# Maximum gap near the Fermi level, distance to the site's neighbours and change in volume per atom of point defects in crystals that contain nitrogen

The maximum gap near the Fermi level, distance to the site's neighbours and change in volume per atom given here for 8 point defects in crystals that contain nitrogen came from PBE calculations run in VASP.

```
crystal    crystal structure                      defect  max. gap near the Fermi level (eV)  mean distance to neighbours (Å)  change in volume (%)
YAl3N4                  C2/m  Cd-doped, cell of 32 atoms                                1.93                           2.3673                   2.6
Si3N4                 P6_3/m   C-doped, cell of 42 atoms                                2.73                           1.8181                   1.0
SiGe5N8                  I-4                     6.25% S                                1.15                           2.2444                   5.8
Al2GaInN4                 Pm  Mg-doped, cell of 32 atoms                                1.65                           2.1011                   1.2
Ge3N4                  I-43d  Hf-doped, cell of 28 atoms                                1.34                           2.0338                   2.5
Si4GeSnN8                 Pm   S-doped, cell of 28 atoms                                1.78                           2.2082                   1.8
InAlN2                  R-3m   C-doped, cell of 28 atoms                                1.47                           2.2175                   1.0
GaN              zinc blende  Se-doped, cell of 32 atoms                                1.08                           2.3908                   5.8
```

At the two ends of the range of distance to the site's neighbours stood Se-doped GaN with 2.3908 Å and C-doped Si3N4 with 1.8181 Å. Where the distance to the site's neighbours was larger, the change in volume per atom was mostly larger too. C-doped InAlN2 and Hf-doped Ge3N4 did not fit this. The distance to the site's neighbours of C-doped InAlN2 was larger (2.2175 Å against 2.0338 Å), but its change in volume per atom, 1.0 %, was smaller than the 2.5 % of Hf-doped Ge3N4.